The table below holds 7 crystals of three elements. Its columns give the density and elastic constant C12. The values come from calculations with PBEsol in VASP 6.6.1. The mean atomic mass is not a calculated result. It follows directly from the formula.

```
crystal            mean atomic mass (u)  density (g/cm³)  C12 (GPa)
Zn3HgS4 (P3m1)                       66              5.3      53.18
Zn2HgTe3 (P3m1)                     119              6.6      32.54
MnNi2Ge (Heusler)                    61              8.7     184.66
Mg2AgPt (P4/mmm)                     88              8.8      91.54
Fe2CoGe (F-43m)                      61              9.0     196.23
HfBe2Co (Heusler)                    64              9.4     154.78
HfWC2 (P4/mmm)                       97             14.5     265.66
```

- A higher elastic constant C12 usually means a higher density in this table. The link is a tendency, not an exact one.
- An exception appears with Zn3HgS4 and Zn2HgTe3. Of the two, Zn3HgS4 has the higher elastic constant C12: 53.18 GPa versus 32.54 GPa. Its density, however, is lower: 5.3 g/cm³ versus 6.6 g/cm³.
- HfWC2 has the highest elastic constant C12 here, 265.66 GPa. Zn2HgTe3 has the lowest, 32.54 GPa.